Each of the 9 crystals with the rock-salt structure in this table comes with its lattice thermal conductivity at 300 K and elastic constant C11, as calculated with PET-OMat-S in UPET.

\begin{tabular}{lrr}
\hline
crystal & lattice thermal conductivity at 300 K (W/(m K)) & C11 (GPa) \\
\hline
NaCl & 3.7 & 47 \\
BaTe & 6.2 & 66 \\
BaS & 6.4 & 90 \\
GaN & 6.9 & 308 \\
SrTe & 7.9 & 76 \\
CaTe & 8.6 & 84 \\
MgSe & 10.5 & 118 \\
MgS & 14.8 & 136 \\
CaO & 20.9 & 204 \\
\hline
\end{tabular}

CaO has the highest lattice thermal conductivity at 300 K in the table, at 20.9 W/(m K), and NaCl the lowest, at 3.7 W/(m K). Look down the table and a trend appears: crystals whose lattice thermal conductivity at 300 K is higher usually have an elastic constant C11 that is higher.

Compare MgSe with GaN. MgSe has a higher lattice thermal conductivity at 300 K, 10.5 W/(m K) against 6.9 W/(m K), and still its elastic constant C11, at 118 GPa, is lower than that of GaN, at 308 GPa. The comparison of SrTe with BaS also goes against the trend. The lattice thermal conductivity at 300 K of SrTe is higher (7.9 W/(m K) versus 6.4 W/(m K)), while its elastic constant C11 (76 GPa) is lower than that of BaS (90 GPa).